Results on volume per atom, Young's modulus and minimum direct gap for crystals that contain zinc

Calculations with LDA in CP2K have now been completed for 12 crystals that contain zinc, and the table presents the resulting volume per atom, Young's modulus and minimum direct gap. The mean atomic mass is included for reference. It is obtained from the formula and does not depend on the calculations.

```
crystal	volume per atom (Å³)	Young's modulus (GPa)	mean atomic mass (u)	minimum direct gap (eV)
ZnSnSe2 (R3m)	25.61	43.90	85.51	0.6
MgZnSe2 (P3m1)	23.79	55.36	61.91	1.5
ZnO (P4_2/mnm)	12.04	94.85	40.69	0.7
Ca3ZnO4 (R-3m)	12.14	156.21	31.20	3.5
Zn3Hg2SeS4 (Imm2)	21.55	68.47	80.45	0.4
Zn4Te3Se (P4mm)	24.90	38.68	90.41	0.6
ZnSe2 (Pa-3)	19.87	86.28	74.44	0.7
ZnO (zinc blende)	11.50	109.95	40.69	0.6
ZnS (wurtzite)	18.71	96.48	48.72	2.1
ZnCdSeS (Pmm2)	22.92	64.29	72.21	0.8
MgZnO2 (R-3m)	9.37	231.12	30.42	2.8
Mg3ZnF8 (Pmmm)	10.85	122.30	24.19	5.2
```

The highest Young's modulus in the table belongs to MgZnO2 (231.12 GPa), the lowest to Zn4Te3Se (38.68 GPa). The table shows a tendency for the Young's modulus to decrease as the volume per atom increases, though not without exceptions. One departure from the trend concerns Ca3ZnO4 and ZnO (zinc blende). With a volume per atom of 12.14 Å³, Ca3ZnO4 lies above ZnO (zinc blende) at 11.50 Å³, but its Young's modulus, 156.21 GPa, is higher than that of ZnO (zinc blende), 109.95 GPa.